For 9 crystals that contain indium, the volumes per atom were calculated with SevenNet-0, using SevenNet, and the results are collected in the following table. It should be kept in mind that the mean atomic mass is determined by the formula, not by the calculations.

```
crystal             mean atomic mass (u)  volume per atom (Å³)
Al2InN3 (Cmc2_1)                   35.13                 12.14
InAu3 (Cu3Au type)                176.43                 19.05
Al2Ga3InAs2N4 (Cm)                 48.65                 15.33
InGaZnO4 (Imma)                    44.85                 12.06
AlGaInAs3 (Cm)                     72.72                 25.53
ScInCu2O4 (P2/m)                   43.86                 13.68
In6Se7 (P2_1/m)                    95.52                 27.14
Ba3InO (Pm-3m)                    108.56                 34.08
YInCu2 (Heusler)                   82.70                 18.38
```

Crystals with a larger volume per atom tend, on the whole, to have a higher mean atomic mass as well. One departure concerns In6Se7 and InAu3. With a volume per atom of 27.14 Å³, In6Se7 exceeds InAu3 (19.05 Å³), while its mean atomic mass, at 95.52 u, is lower than that of InAu3, at 176.43 u. At the extremes of the table are Ba3InO, whose volume per atom of 34.08 Å³ is the largest volume per atom listed, and InGaZnO4, whose volume per atom of 12.06 Å³ is the smallest volume per atom.